Surface energy, mean nearest-neighbour distance and electron affinity for a set of films with (100) faces that contain phosphorus

Below are 11 films with (100) faces that contain phosphorus with their surface energy, mean nearest-neighbour distance and electron affinity. The values come from r2SCAN calculations run in VASP.

| crystal | crystal structure | film | surface energy (J/m²) | mean nearest-neighbour distance (Å) | electron affinity (eV) |
|---|---|---|---|---|---|
| Ga3Sb2P(100) | Imm2 | 6.2 Å | 0.64 | 2.451 | 4.7 |
| Ga5As2P3(100) | C2 | 17.5 Å | 1.27 | 2.396 | 3.6 |
| In5As4P(100) | I-4m2 | 6.4 Å | 0.64 | 2.608 | 4.4 |
| Ga2In3P5(100) | I-4m2 | 6.0 Å | 0.82 | 2.446 | 4.7 |
| Al5As3P2(100) | I-4m2 | 7.9 Å | 0.91 | 2.374 | 4.2 |
| AlInP2(100) | P-4m2 | 6.0 Å | 0.92 | 2.422 | 4.8 |
| B3P2N(100) | Imm2 | 9.0 Å | 1.14 | 1.668 | 4.5 |
| Al2PN(100) | P-4m2 | 5.3 Å | 1.33 | 2.016 | 4.2 |
| Al5AsP4(100) | Imm2 | 7.8 Å | 0.99 | 2.337 | 4.2 |
| Al2BAsP2(100) | I-4m2 | 7.3 Å | 0.86 | 2.181 | 4.7 |
| P3N5(100) | Imm2 | 3.9 Å | 2.88 | 1.556 | 5.0 |

The 3 crystals that contain nitrogen have a mean surface energy of 1.78 J/m². For the others, the mean is 0.88 J/m². The mean nearest-neighbour distance mostly runs against the surface energy. A higher surface energy usually comes with a smaller mean nearest-neighbour distance. Compare Ga5As2P3(100) with Al2BAsP2(100). With 1.27 J/m² against 0.86 J/m², Ga5As2P3(100) has the higher surface energy. Its mean nearest-neighbour distance, however, is larger, at 2.396 Å against 2.181 Å.